# Outward shift of the neighbours and gap between filled and empty levels of point defects in crystals that contain silicon: calculated values

Calculations with GFN1-xTB in tblite gave the outward shift of the neighbours and gap between filled and empty levels for 7 point defects in crystals that contain silicon, which are tabulated below.

```
crystal   crystal structure                                                                                defect  mean outward shift of neighbours (Å)  gap between filled and empty levels (eV)
Si4PbC5                 R3m                                     Pb-on-Si antisite (site 4 of 4), cell of 30 atoms                                   0.3                                     1.583
SiGe5                    R3                                            Ge vacancy (site 6 of 6), cell of 23 atoms                                  -0.1                                     0.000
Si3Ge5                 P3m1                                            Ge vacancy (site 3 of 5), cell of 31 atoms                                  -0.1                                     0.000
Si3Ge2                  R3m                                            Si vacancy (site 6 of 6), cell of 39 atoms                                  -0.1                                     0.000
SiC                  P6_3mc  Si vacancy (site 2 of 2), +4.5% biaxial strain in the (0001) plane, cell of 31 atoms                                   0.3                                     0.041
Si3Ge4Sn                 Cm                                     Si-on-Ge antisite (site 2 of 4), cell of 32 atoms                                   0.0                                     0.057
Si4SnC5                P3m1                                                   Si-on-Sn antisite, cell of 40 atoms                                  -0.2                                     1.808
```

A mean gap between filled and empty levels of 0.014 eV was found for the 4 crystals that contain germanium, and one of 1.144 eV for the rest. Within this set of crystals, the gap between filled and empty levels showed no clear dependence on the outward shift of the neighbours.